**Crystals of two elements: calculated formation energy and mean nearest-neighbour distance**

The table below lists the formation energy and mean nearest-neighbour distance of 15 crystals of two elements, as calculated with PW91 in SIESTA 5.4.2.

```
crystal    structure  formation energy (eV/atom)  mean nearest-neighbour distance (Å)
SbO2            C2/c                       -1.17                                 2.06
CuAu5            R32                        0.00                                 2.87
Be12Ni        I4/mmm                        0.00                                 2.12
K3Sb        P6_3/mmc                       -0.52                                 3.55
MoN            P-62m                       -0.48                                 2.04
SnO2          P3_221                       -1.28                                 2.00
BaSi6           Cmcm                       -0.13                                 2.54
Ni3Si     Cu3Au type                       -0.46                                 2.48
YBi2            Cmce                       -0.58                                 3.20
PdSi     zinc blende                        0.02                                 2.37
CuPt         WC type                       -0.14                                 2.69
CuO         P4_2/mmc                       -0.59                                 1.96
V3W            Fm-3m                       -0.05                                 2.64
NbNi3           Pmmn                       -0.33                                 2.54
YPt             Pnma                       -1.30                                 2.88
```

At 0.02 eV/atom, the formation energy of PdSi is the highest in this set. That of YPt, at -1.30 eV/atom, is the lowest. Within this set of crystals, the mean nearest-neighbour distance shows no evident dependence on the formation energy. A mean formation energy of -1.01 eV/atom is obtained for the 3 crystals that contain oxygen, against -0.33 eV/atom for all others. A close match in formation energy does not imply a close match in mean nearest-neighbour distance. The formation energy of SnO2 is -1.28 eV/atom and that of YPt is -1.30 eV/atom, while the corresponding mean nearest-neighbour distances are 2.00 Å and 2.88 Å.